# Calculated net spin moment per atom, formation energy and band gap of crystals that contain zinc

Listed below are the net spin moment per atom, formation energy and band gap of 8 crystals that contain zinc. All values were obtained from PBEsol calculations in VASP 6.6.1.

```
crystal,net moment per atom (μB),formation energy (eV/atom),band gap (eV)
Mn2ZnSe4 (spinel),1.060,-0.441,0.000
Nd2TiZnO6 (P4/mmm),0.629,-2.827,0.000
MnZn2Au (P4/mmm),0.661,-0.053,0.000
V6Zn2SeC (P4/mmm),0.234,0.332,0.000
Mn2ZnHgSb4 (P-3m1),0.628,0.049,0.000
ZnCrSi (C2),0.254,0.032,0.000
ZnCuO2 (P-4m2),0.188,-0.922,0.000
La2VZnO6 (P4/mmm),0.083,-2.769,0.000
```

The formation energy ranges from -2.827 eV/atom for Nd2TiZnO6 to 0.332 eV/atom for V6Zn2SeC. Sorting the crystals by net spin moment per atom does not produce any clear ordering in formation energy. A similar net spin moment per atom does not imply a similar formation energy, as seen for Nd2TiZnO6 (0.629 μB, -2.827 eV/atom) and Mn2ZnHgSb4 (0.628 μB, 0.049 eV/atom). A mean formation energy of -2.173 eV/atom is found for the 3 crystals that contain oxygen, and one of -0.016 eV/atom for the rest. These results do not show that every listed crystal can be prepared. Some of the structures are hypothetical.